Crystals that contain yttrium compared by band gap and formation energy

The table below lists the band gap and formation energy of 9 crystals that contain yttrium, calculated with WC in SIESTA.

```
crystal  structure  band gap (eV)  formation energy (eV/atom)
Y2ZnRh      P4/mmm           0.00                       −0.60
YSc2N3       P-3m1           0.00                       −2.22
LuYN2        P-3m1           0.00                       −2.14
YNbO4         P2/c           3.25                       −3.32
YScO3         R-3c           3.72                       −3.68
YF3          Fm-3m           5.79                       −4.04
YAgO2        P-6m2           0.00                       −2.12
Y3MgTl2      P-3m1           0.00                       −0.39
YMg2      P6_3/mmc           0.00                        0.03
```

The formation energy mostly falls as the band gap rises. On average, the formation energy comes to −3.04 eV/atom for the 3 crystals that contain oxygen and to −1.56 eV/atom for the remaining ones. Of all the crystals listed, YMg2 comes out with the highest formation energy (0.03 eV/atom), while YF3 has the lowest (−4.04 eV/atom).